The table lists ionisation energy, surface energy, minimum direct gap and electron affinity for 16 films that contain indium, calculated with PBEsol in GPAW 26.7.0.

| crystal | crystal structure | film | ionisation energy (eV) | surface energy (J/m²) | minimum direct gap (eV) | electron affinity (eV) |
|---|---|---|---|---|---|---|
| Y2ScInN4(110) | P4mm | 11.9 Å | 3.557 | 1.00 | 0.9 | 2.618 |
| Sc2AlIn3N6(010) | C2/m | 14.4 Å | 3.907 | 1.98 | 0.4 | 3.496 |
| GaIn3Sb2As2(010) | Cm | 8.8 Å | 4.746 | 0.49 | 0.8 | 3.955 |
| In2AsP(11-20) | R3m | 8.5 Å | 5.070 | 0.60 | 1.1 | 4.009 |
| InCdAgSe3(010) | Cm | 4.3 Å | 5.399 | 0.28 | 1.4 | 4.037 |
| TaInO4(001) | P2/c | 5.2 Å | 6.949 | 1.32 | 2.8 | 4.158 |
| InBAs2(11-20) | R3m | 3.8 Å | 5.332 | 0.24 | 1.2 | 4.197 |
| Al2InP3(11-20) | P3m1 | 7.9 Å | 5.613 | 0.83 | 1.5 | 4.293 |
| Al5InAs3P3(010) | Cm | 12.0 Å | 5.415 | 0.85 | 1.5 | 4.420 |
| Al3InAs4(010) | Cm | 10.2 Å | 5.255 | 0.73 | 1.1 | 4.494 |
| AlIn4As2P3(010) | Cm | 6.2 Å | 5.236 | 0.73 | 0.7 | 4.733 |
| AlIn5N6(10-10) | P31m | 5.2 Å | 5.081 | 1.58 | 0.3 | 4.749 |
| GaInP2(11-20) | R3m | 6.0 Å | 5.293 | 0.82 | 0.6 | 4.814 |
| AlInSe3(11-20) | R3c | 10.0 Å | 5.787 | 0.39 | 0.9 | 4.939 |
| AlInS3(11-20) | R3c | 12.6 Å | 6.130 | 0.64 | 1.0 | 5.092 |
| In2O3(001) | C2/c | 5.3 Å | 6.766 | 0.70 | 1.6 | 5.192 |

The table shows a tendency toward a higher ionisation energy in crystals with a larger minimum direct gap. Compare Y2ScInN4(110) and AlIn5N6(10-10): minimum direct gap 0.9 eV against 0.3 eV, ionisation energy 3.557 eV against 5.081 eV. Here the larger minimum direct gap comes with an ionisation energy that is lower. Compared with GaInP2(11-20), In2AsP(11-20) too has the larger minimum direct gap (1.1 eV against 0.6 eV) but an ionisation energy that is lower (5.070 eV against 5.293 eV).